**Calculated elastic constant C12, shear modulus and elastic constant C33 of crystals that contain aluminium**

The table below lists the elastic constant C12, shear modulus and elastic constant C33 of 11 crystals that contain aluminium, as calculated with MACE-MPA-0+D3(BJ) in MACE.

| crystal | C12 (GPa) | shear modulus (GPa) | C33 (GPa) |
|---|---|---|---|
| Sc3Al2Ga2InO12 (R3) | 161 | 88 | 228 |
| Al4As2PN (I-4) | 93 | 40 | 131 |
| Zn2AlGa3O8 (R-3m) | 130 | 78 | 313 |
| AlInCdO4 (R3m) | 111 | 39 | 289 |
| ScAlGaN3 (P3m1) | 157 | 123 | 477 |
| GaAlSb2 (P3m1) | 45 | 26 | 110 |
| Al5SbAs4 (R3m) | 60 | 32 | 144 |
| AlGaS3 (R32) | 83 | 37 | 168 |
| Ti2AlCuO6 (R3) | 189 | 79 | 287 |
| Y2ScAlO6 (P-6m2) | 119 | 68 | 239 |
| Al2GaInSb4 (P-42m) | 46 | 23 | 70 |

The shear modulus and the elastic constant C12 generally rose together: a higher shear modulus mostly went with a higher elastic constant C12. This tendency did not hold for ScAlGaN3 and Ti2AlCuO6. Although ScAlGaN3 had the higher shear modulus (123 GPa against 79 GPa), its elastic constant C12 of 157 GPa was lower than the 189 GPa of Ti2AlCuO6.

Splitting the table gave a mean shear modulus of 93 GPa for the 3 crystals that contain scandium and of 44 GPa for the others. No crystal in the table exceeded ScAlGaN3 in shear modulus (123 GPa), and none fell below Al2GaInSb4 (23 GPa). The elastic constant C12 of Zn2AlGa3O8 was 130 GPa and that of Ti2AlCuO6 was 189 GPa, a clear difference, while their shear modulus was nearly equal at 78 GPa and 79 GPa.